The table lists the minimum direct gaps of 12 crystals that contain silicon, calculated with B3LYP in the unnamed plane-wave code. The crystal structures had been relaxed with r2SCAN before these calculations. The mean atomic mass needs no calculation, since it follows from each formula.

| crystal | structure | mean atomic mass (u) | minimum direct gap (eV) |
|---|---|---|---|
| TiSi3O8 | P-4m2 | 22 | 6.330 |
| TiSi3O8 | C2/m | 22 | 3.847 |
| Si3GeO8 | C2/m | 24 | 6.414 |
| Si3SnO8 | C2/m | 28 | 5.797 |
| Li2ZnSiS4 | Pmn2_1 | 29 | 4.460 |
| HfSi3O8 | C2/m | 33 | 5.646 |
| Na2La2Si3O10 | I4/mmm | 33 | 5.740 |
| ZnCu2SiS4 | Pmn2_1 | 44 | 3.022 |
| ZnAg2SiS4 | Pmn2_1 | 55 | 2.872 |
| CdCu2SiSeS3 | Cm | 55 | 2.402 |
| ZnAu2SiS4 | Pmn2_1 | 77 | 2.938 |
| CdCu2SiTe3Se | Cm | 91 | 1.512 |

No crystal in the table exceeds the minimum direct gap of Si3GeO8, 6.414 eV, and none falls below that of CdCu2SiTe3Se, 1.512 eV. For most crystals, the larger the minimum direct gap, the lower the mean atomic mass. Compare Na2La2Si3O10 and TiSi3O8 (C2/m). With 5.740 eV, the minimum direct gap of Na2La2Si3O10 is larger than the 3.847 eV of TiSi3O8 (C2/m), yet its mean atomic mass, 33 u, is higher than 22 u.